Crystals of space group C2/m: density, band gap and mean nearest-neighbour distance

For 8 crystals of space group C2/m, the density, band gap and mean nearest-neighbour distance were calculated with r2SCAN+D3(BJ) using GPAW, and the results are given below. The mean atomic mass is not a calculated result but follows directly from the chemical formula.

| crystal | density (g/cm³) | mean atomic mass (u) | band gap (eV) | mean nearest-neighbour distance (Å) |
|---|---|---|---|---|
| SiI3 | 4.0 | 102.2 | 3.0 | 2.422 |
| GaTe | 5.4 | 98.7 | 1.3 | 2.537 |
| NbBr4 | 4.7 | 82.5 | 1.1 | 2.534 |
| TeSe2 | 5.0 | 95.2 | 0.8 | 2.516 |
| Bi2IBr | 6.8 | 156.2 | 0.8 | 2.997 |
| Se | 5.9 | 79.0 | 0.0 | 2.636 |
| TaPt2Te6 | 9.3 | 148.5 | 0.0 | 2.708 |
| HfTeS | 6.9 | 112.7 | 0.0 | 2.651 |

- The mean nearest-neighbour distance ranges from 2.422 Å for SiI3 to 2.997 Å for Bi2IBr.
- The density and the mean nearest-neighbour distance largely increase together: the larger the mean nearest-neighbour distance, the higher the density in most cases.
- An exception to this tendency is NbBr4: its mean nearest-neighbour distance is larger than that of TeSe2 (2.534 Å against 2.516 Å), yet its density is lower (4.7 g/cm³ against 5.0 g/cm³).